## Calculated mean nearest-neighbour distance and band gap of films that contain lead

Using PBE in Quantum ESPRESSO, we calculated the mean nearest-neighbour distance and band gap of 14 films that contain lead, and the results are collected in the table below.

```
crystal         crystal structure    film  mean nearest-neighbour distance (Å)  band gap (eV)
SiGePb4(101)               P4/mmm   4.1 Å                               2.8177           0.00
Pb2TeS(11-20)                R-3m   6.7 Å                               2.9623           0.00
CaMn2Pb2(100)              I4/mmm   6.8 Å                               2.7676           0.00
CdPtPb(100)                P4/nmm  11.8 Å                               2.7713           0.00
SiPb(11-20)              wurtzite   4.4 Å                               2.6716           0.46
GePb2C(11-20)                 R3m   4.1 Å                               2.3647           0.47
PbS(001)                rock salt  15.0 Å                               2.8643           0.87
PbSnS2(110)                Pmc2_1   8.9 Å                               2.6458           1.31
Si5PbC6(10-10)               P31m   9.6 Å                               1.8676           1.52
ZrTiPb2O6(010)               Amm2  12.0 Å                               2.0279           2.45
PbSbBrO2(100)                I4mm   3.9 Å                               2.3231           2.58
PbF2(001)                    Pnma  15.7 Å                               2.4076           4.36
Ca2PbF6(10-10)              P-3m1   7.0 Å                               2.2593           4.69
SrPbF4(11-20)                R-3m   4.2 Å                               2.3468           5.19
```

Pb2TeS(11-20) has the largest mean nearest-neighbour distance in the table, 2.9623 Å, and Si5PbC6(10-10) the smallest mean nearest-neighbour distance, 1.8676 Å. Where the mean nearest-neighbour distance is larger, the band gap is usually smaller. One pair that breaks the pattern is SrPbF4(11-20) and Si5PbC6(10-10). Although SrPbF4(11-20) has a larger mean nearest-neighbour distance (2.3468 Å, compared with 1.8676 Å for Si5PbC6(10-10)), its band gap is larger (5.19 eV, compared with 1.52 eV). GePb2C(11-20) and PbSbBrO2(100) have almost the same mean nearest-neighbour distance, 2.3647 Å and 2.3231 Å, yet their band gap differs clearly: 0.47 eV against 2.58 eV.